### Calculated density of states near the Fermi level and work function of films that contain tantalum

Consider the following 13 films that contain tantalum. Their density of states near the Fermi level and work function were calculated using GPAW at the PBEsol level, and the results are given in the table. All geometries were taken from earlier relaxations with PBE.

```
crystal,crystal structure,film,DOS within 0.2 eV of the Fermi level (states/eV per atom),work function (eV)
Ti2Ta(11-20),–,"9 Å, Ta at the surface",1.574,3.89
TaMo(010),Cmmm,14.0 Å,0.795,4.74
Ta2NbSi6(001),C222,13.2 Å,0.674,4.27
HfTaSi(010),Amm2,5.3 Å,0.658,4.00
TaNbC(11-20),P3m1,7.8 Å,0.633,3.58
TaNi2(110),I4/mmm,11.2 Å,0.582,4.84
TaNbP2(100),Imm2,10.0 Å,0.508,4.69
TiTaSi4(010),Amm2,7.1 Å,0.478,4.73
HfTa2V2C5(010),Imm2,8.8 Å,0.432,3.95
TaNb2C3(001),I4/mmm,6.7 Å,0.381,3.57
TaMoO4(001),P2_1/c,7.4 Å,0.331,5.21
TaB(001),rock salt,4.6 Å,0.270,4.72
TaSiC2(11-20),R3m,9.6 Å,0.258,4.09
```

The highest density of states near the Fermi level in the table belongs to Ti2Ta(11-20), at 1.574 states/eV per atom, and the lowest to TaSiC2(11-20), at 0.258 states/eV per atom. In this table there is no clear relation between the density of states near the Fermi level and the work function.